We calculated the band gaps for 10 crystals that contain mercury and collected the results in the table below. The method was RPBE, and the program was VASP. Before these calculations, the crystal structures had been relaxed with PBE. The mean atomic mass in the table was not a result of the calculations. It followed directly from the chemical formula.

| crystal | structure | band gap (eV) | mean atomic mass (u) |
|---|---|---|---|
| CdHg2Te3 | C2 | 0.708 | 149 |
| Zn3CdHgPbSe6 | Cm | 1.120 | 99 |
| Hg6SeS5 | C2/m | 0.000 | 120 |
| Zn3Hg2PbSe6 | Cm | 1.082 | 107 |
| CdHg4S5 | I-4m2 | 0.000 | 108 |
| ZnHg2Te3 | C2 | 0.644 | 142 |
| Cu2HgSnSe4 | I-42m | 0.000 | 95 |
| CdHg4Se5 | I-4m2 | 0.000 | 131 |
| ZnCdHg4Te6 | C2 | 0.725 | 145 |
| CdHg4Te5 | I-4m2 | 0.000 | 155 |

A close look at Zn3Hg2PbSe6 and CdHg4S5 was useful. Their mean atomic mass was almost equal, 107 u and 108 u, yet the band gap was 1.082 eV for Zn3Hg2PbSe6 and 0.000 eV for CdHg4S5. We looked for a trend between the mean atomic mass and the band gap and did not find one in this table. Averaged over the 4 crystals that contain zinc, the band gap was 0.893 eV. Averaged over the others, it was 0.118 eV.